What follows is a set of 6 gallium-doped crystals that contain nickel, with the distance to the site's neighbours and substitution energy of each worked out by calculation with PET-MAD-S 1.6 in UPET 0.3.1.

| crystal | crystal structure | defect | mean distance to neighbours (Å) | substitution energy (eV) |
|---|---|---|---|---|
| In3Ni2 | P-3m1 | Ga-doped, cell of 30 atoms | 2.5206 | −0.2 |
| Ni3IrSi3Ge | Pm | Ga-doped, cell of 32 atoms | 2.5457 | 0.2 |
| Ni3IrSi4 | Pm | Ga-doped, cell of 32 atoms | 2.5110 | 0.3 |
| ZnAl4Ni | I422 | Ga-doped, cell of 24 atoms | 2.5625 | 0.2 |
| Co3NiSi3Ge | R3 | Ga-doped, cell of 32 atoms | 2.5638 | −0.7 |
| Ni2CuSn | Amm2 | Ga-doped, cell of 32 atoms | 2.5797 | −0.4 |

No crystal in the table has a distance to the site's neighbours above that of Ga-doped Ni2CuSn, which comes to 2.5797 Å, and none falls below that of Ga-doped Ni3IrSi4, at 2.5110 Å. The substitution energy and the distance to the site's neighbours pull in opposite directions for most of these crystals, a higher substitution energy generally coming with a smaller distance to the site's neighbours. The comparison of Ga-doped ZnAl4Ni with Ga-doped In3Ni2 goes against the trend. With 0.2 eV to −0.2 eV, Ga-doped ZnAl4Ni has the higher substitution energy, but with 2.5625 Å to 2.5206 Å, its distance to the site's neighbours is the larger of the two.

Energies are quoted for neutral defects, with the pure elements serving as the source and sink of atoms.